# Crystals that contain sodium, calculated band gaps

We calculated the band gaps of 9 crystals that contain sodium with PBEsol, using Quantum ESPRESSO 7.5. The results are collected in the table. We did not relax the structures again. They had been relaxed earlier with LDA. We did not compute the mean atomic mass. It was obtained from the chemical formula.

| crystal | structure | mean atomic mass (u) | band gap (eV) |
|---|---|---|---|
| Na2CdSe2O6 | R-3m | 37.5 | 3.90 |
| NaLaZr2O6 | Amm2 | 44.0 | 3.41 |
| NaLaZr2O6 | Cm | 44.0 | 3.38 |
| NaLaZr2O6 | Fm-3m | 44.0 | 2.83 |
| KNaH2 | P4/mmm | 16.0 | 2.30 |
| NaTaSeS | P-6m2 | 78.7 | 0.53 |
| NaVSeS | P-6m2 | 46.2 | 0.21 |
| Na4HgRh2Si | R3m | 65.8 | 0.00 |
| NaBSe2 | P3m1 | 47.9 | 0.00 |

In most cases, the crystals with the larger band gap showed the lower mean atomic mass. An exception to this was found in NaLaZr2O6 (Amm2) compared with KNaH2: 3.41 eV against 2.30 eV for the band gap, which is larger for NaLaZr2O6 (Amm2), but 44.0 u against 16.0 u for the mean atomic mass, which is higher for NaLaZr2O6 (Amm2). With PBEsol, calculated band gaps usually come out smaller than measured values. Some of these crystals exist only on paper, and calculations of this kind do not tell whether they can be made.